Ionisation energy and electron affinity for sheets that contain sulfur

The table below gives the ionisation energy and electron affinity of 10 sheets that contain sulfur, which I calculated with HSEsol in VASP 6.6.1. The crystal structures were relaxed beforehand with PBE.

| crystal | ionisation energy (eV) | electron affinity (eV) |
|---|---|---|
| GaInSeS | 6.6 | 4.47 |
| WMo2S6 | 6.3 | 4.24 |
| As2S3 | 6.7 | 3.46 |
| CrS2 | 6.4 | 4.94 |
| TiS2 | 6.2 | 5.54 |
| GaInS2 | 6.9 | 4.21 |
| MoS2 | 6.4 | 4.19 |
| MnPS3 | 6.3 | 4.48 |
| Ti3Se5S | 6.9 | 5.39 |
| WS2 | 6.2 | 3.80 |

Sorting by electron affinity does not bring the ionisation energy into any clear order.